For 10 crystals of space group P4mm, the table gives the minimum direct gap and lattice parameter a as calculated with MS2. The calculations were run in VASP.

```
crystal    minimum direct gap (eV)  a (Å)
KNbO3                        2.476   4.02
HfPbO3                       2.711   4.09
TiGeO3                       2.940   3.78
BaZr2PbO6                    3.604   4.16
MgHfO3                       2.689   3.94
BaTiO3                       2.280   4.00
MgTiO3                       3.526   3.70
PbTiO3                       2.027   3.91
MgZrO3                       2.954   3.91
SnPbO3                       2.758   4.07
```

The smallest lattice parameter a belongs to MgTiO3, at 3.70 Å. The largest belongs to BaZr2PbO6, at 4.16 Å. The minimum direct gap does not follow the lattice parameter a in any obvious pattern here. The lattice parameter a rises steadily along the series MgTiO3 3.70 Å, MgZrO3 3.91 Å, MgHfO3 3.94 Å, in which one element descends its group of the periodic table.